Below are the minimum optical phonon frequency and longitudinal speed of sound for 8 crystals of three elements, calculated with MACE-MPA-0 as implemented in MACE 0.3.16.

```
crystal    structure  min. optical phonon at Γ (cm⁻¹)  longitudinal speed of sound (km/s)
ZnCoTe2         P3m1                            46.68                               3.155
AlCd2Pd           Pm                            45.80                               3.284
ThCdIr         P-62m                            40.53                               3.416
Co3Cu3Sn2       R-3m                            66.49                               4.557
Co2NiPt          R3m                            72.51                               5.249
NbW2Mo3         C2/m                           129.09                               6.088
Fe2SiGe         P2_1                           137.40                               6.240
CoNi3B2         Fmm2                           125.28                               6.888
```

- The longitudinal speed of sound spans from 3.155 km/s for ZnCoTe2 up to 6.888 km/s for CoNi3B2.
- As a rough rule in this table, the longitudinal speed of sound is higher for crystals whose minimum optical phonon frequency is higher, although not every pair follows it.
- The trend breaks for ZnCoTe2 relative to ThCdIr, where a higher minimum optical phonon frequency (46.68 cm⁻¹ rather than 40.53 cm⁻¹) comes with a longitudinal speed of sound that is lower, namely 3.155 km/s rather than 3.416 km/s.